### Screening results: longitudinal speed of sound and elastic constant C33 for crystals that contain cadmium

Here are 8 crystals that contain cadmium with their longitudinal speed of sound and elastic constant C33. Every value was computed with SevenNet-l3i5+D3(BJ), and the runs were done in SevenNet.

| crystal | longitudinal speed of sound (km/s) | C33 (GPa) |
|---|---|---|
| AlInCdO4 (R3m) | 5.8 | 290.13 |
| CdHgTeSe (R3m) | 2.8 | 61.23 |
| CdS (wurtzite) | 4.0 | 88.66 |
| MgCdGe2O6 (R3) | 6.6 | 237.51 |
| CdSe (wurtzite) | 3.4 | 77.22 |
| KCdCClO3 (P-6m2) | 4.5 | 71.05 |
| Zn3Cd2Te5 (R3m) | 3.3 | 81.75 |
| Cs3CdCl5 (I4/mcm) | 2.4 | 18.86 |

The longitudinal speed of sound and the elastic constant C33 follow each other fairly well. A higher longitudinal speed of sound usually means a higher elastic constant C33. Not every crystal fits, though. KCdCClO3 has a longitudinal speed of sound of 4.5 km/s against 3.3 km/s for Zn3Cd2Te5, but its elastic constant C33, at 71.05 GPa, is lower than the 81.75 GPa of Zn3Cd2Te5.